### Maximum atomic spin moment and maximum gap near the Fermi level of point defects in crystals that contain gallium

Listed below are 10 point defects in crystals that contain gallium. Their maximum atomic spin moment and maximum gap near the Fermi level were calculated in VASP 6.6.1 with mBJ. Geometries come from a relaxation with PBEsol.

| crystal | crystal structure | defect | max. spin moment of an atom (μB) | max. gap near the Fermi level (eV) |
|---|---|---|---|---|
| Sc2GaN3 | Immm | C-doped, cell of 30 atoms | 0.32 | 1.28 |
| GaAl3N4 | P-43m | 25% C | 0.34 | 1.59 |
| AlGa2In2N5 | Imm2 | 10% C | 0.36 | 1.31 |
| Y2AlGaO6 | R3 | Hf-doped, cell of 40 atoms | 0.37 | 4.10 |
| ScAl2GaN4 | Pm | Cd-doped, cell of 32 atoms | 0.37 | 3.19 |
| AlGaO3 | R3c | Ge-doped, cell of 40 atoms | 0.39 | 3.98 |
| Ga2InN3 | P3m1 | N interstitial, cell of 25 atoms | 0.47 | 0.29 |
| AlGaIn2N4 | I-4 | Ga vacancy, cell of 31 atoms | 0.54 | 0.87 |
| Ga3InO6 | Cm | 16.7% N | 0.62 | 3.51 |
| AlGa2N3 | Immm | Ti-doped, cell of 30 atoms | 0.84 | 2.03 |

Maximum atomic spin moment and maximum gap near the Fermi level show no clear relation in this table. Of all entries, Ti-doped AlGa2N3 has the largest maximum atomic spin moment and C-doped Sc2GaN3 the smallest maximum atomic spin moment, with 0.84 μB and 0.32 μB.